**Densities of states near the Fermi level of crystals of two elements**

We calculated the densities of states near the Fermi level of 9 crystals of two elements. The method was revPBE, and the program was FLEUR MaX-R8.1. The atomic positions and cells had been relaxed with PBEsol before these runs. Unlike the other columns, the mean atomic mass follows directly from the formula.

```
crystal           mean atomic mass (u)  DOS within 0.2 eV of the Fermi level (states/eV per atom)
Mn3Ir (P6_3/mmc)                 89.26                                                      1.067
FeCo (Amm2)                      57.39                                                      0.835
Ni3Sb (Pmmn)                     74.46                                                      0.719
NiTe (NiAs type)                 93.15                                                      0.613
CaSi2 (P6/mmm)                   32.08                                                      0.527
CoSn2 (I4/mcm)                   98.78                                                      0.480
InSe (NiAs type)                 96.90                                                      0.343
WN (P6_3/mmc)                    98.92                                                      0.304
LiAu (CsCl type)                101.95                                                      0.242
```

Of all crystals here, Mn3Ir has the highest density of states near the Fermi level. Its value is 1.067 states/eV per atom. The lowest density of states near the Fermi level belongs to LiAu, with 0.242 states/eV per atom. The table shows a trend. When the density of states near the Fermi level is higher, the mean atomic mass is mostly lower. Among the departures from this tendency is Mn3Ir. Its density of states near the Fermi level of 1.067 states/eV per atom exceeds the 0.527 states/eV per atom of CaSi2, whereas its mean atomic mass (89.26 u) is higher than the 32.08 u found for CaSi2.